### Mean nearest-neighbour distance, elastic constant C44, shear modulus and density of crystals of space group P3m1 that contain sulfur

This table reports calculated mean nearest-neighbour distance, elastic constant C44, shear modulus and density for 16 crystals of space group P3m1 that contain sulfur. The calculations used PET-OMat-S in UPET.

```
crystal,mean nearest-neighbour distance (Å),C44 (GPa),shear modulus (GPa),density (g/cm³)
Zn4Cd4SeS7,2.4443,19.79,22,4.5
Zn6TeS5,2.3789,25.44,29,4.4
Cd2SeS,2.6019,14.30,16,5.0
Mg3Cd3SeS5,2.5167,15.62,18,3.6
Mg2Hg2SeS3,2.5276,14.98,17,5.0
Cd3Hg3TeS5,2.6022,13.75,15,6.0
Cd6Te3Se2S,2.7174,12.19,14,5.3
ScAgS2,2.5249,14.65,21,4.3
Hg3Te2S,2.7380,12.09,13,7.3
Zn3Cd3TeS5,2.4542,14.67,19,4.6
GaCuSeS,2.3332,22.14,20,4.8
Mg3Hg3SeS5,2.5243,15.27,17,4.9
Cd6TeSe4S,2.6729,13.07,15,5.3
Mg3Zn3SeS5,2.3959,19.21,24,3.2
Zn4Hg4SeS7,2.4509,20.67,22,5.9
MgCd2CuS4,2.4443,12.55,16,3.9
```

A higher shear modulus generally goes with a higher elastic constant C44 in this set. Comparing ScAgS2 with Mg3Cd3SeS5 gives a counterexample. The shear modulus of ScAgS2 (21 GPa) exceeds that of Mg3Cd3SeS5 (18 GPa), while the elastic constant C44 of ScAgS2 (14.65 GPa) is lower than that of Mg3Cd3SeS5 (15.62 GPa). The shear modulus decreases monotonically along Mg3Zn3SeS5 24 GPa, Mg3Cd3SeS5 18 GPa, Mg3Hg3SeS5 17 GPa, a series in which a single element is replaced by the next one down its group.